## Films that contain germanium: surface energy and work function

Listed below are the surface energy and work function of 14 films that contain germanium. All values were obtained from PBEsol calculations in VASP 6.6.1.

```
crystal          crystal structure    film  surface energy (J/m²)  work function (eV)
TiSiGe(010)                 P2_1/c   4.9 Å                   1.92               3.982
ZrPtGe(110)           half-Heusler   6.5 Å                   2.11               4.117
SiGeSn2(010)                    Cm   5.5 Å                   0.41               4.295
TiTaSi2Ge2(100)                 C2   6.4 Å                   1.95               4.305
ZrTiSi2Ge2(110)               F222   6.5 Å                   1.90               4.329
W3Si5Ge(001)                    C2  13.3 Å                   2.19               4.393
CaGe2(10-10)                P6_3mc   6.9 Å                   0.91               4.402
VGeSn(010)                    Fdd2   4.5 Å                   1.11               4.429
RhGe(001)                    P2_13   7.3 Å                   1.35               4.617
CoPdSiGe(100)                 P2_1  14.1 Å                   1.06               4.695
PdPtSiGe(100)               Pmn2_1   8.9 Å                   1.54               4.816
Fe3Ge(111)              Cu3Au type   6.2 Å                   1.86               4.830
IrRuSiGe(110)                 P4mm   6.2 Å                   1.52               4.947
MoSiGe(110)                   C2/m  12.0 Å                   2.13               4.956
```

Of the crystals in the table, MoSiGe(110) has the largest work function (4.956 eV) and TiSiGe(010) the smallest work function (3.982 eV). Within this table, the work function cannot be inferred from the surface energy. The two show no clear trend.

A mean work function of 4.205 eV is found for the 3 crystals that contain titanium, and one of 4.591 eV for the rest. A similar surface energy does not imply a similar work function, as seen for ZrPtGe(110) (2.11 J/m², 4.117 eV) and MoSiGe(110) (2.13 J/m², 4.956 eV).